# Table of volume per atom and density for crystals of two elements

The table lists the volume per atom and density of 13 crystals of two elements, as calculated with r2SCAN in VASP. The column of mean atomic mass is taken from the formulae and does not depend on the calculations.

```
crystal             mean atomic mass (u)  volume per atom (Å³)  density (g/cm³)
BiSe2 (rutile)                       122                 31.83              6.4
ScSi (rock salt)                      37                 20.51              3.0
Cu3Ge (P-6m2)                         66                 12.93              8.5
SnSe (P4mm)                           99                 27.27              6.0
TiO (CsCl type)                       32                  9.08              5.8
NiSb (CsCl type)                      90                 16.91              8.9
SnO2 (Pa-3)                           50                 11.10              7.5
TiSi (Fd-3m)                          38                 14.33              4.4
WS2 (cubic Laves)                     83                 14.65              9.4
NaHg2 (P6/mmm)                       141                 24.44              9.6
LuBi (zinc blende)                   192                 41.51              7.7
AuSb (CsCl type)                     159                 22.28             11.9
Se2C (Cmce)                           57                 31.14              3.0
```

The volume per atom ranges from 9.08 Å³ for TiO to 41.51 Å³ for LuBi. As a rule, crystals whose volume per atom is larger also have a higher mean atomic mass. One departure is seen for ScSi, whose volume per atom of 20.51 Å³ is larger than the 12.93 Å³ of Cu3Ge, while its mean atomic mass of 37 u is lower than the 66 u of Cu3Ge. A similar exception is presented by Se2C in comparison with NiSb. Although a larger volume per atom is computed for Se2C (31.14 Å³, against 16.91 Å³ for NiSb), a mean atomic mass of 57 u is obtained, which is lower than the value of 90 u for NiSb.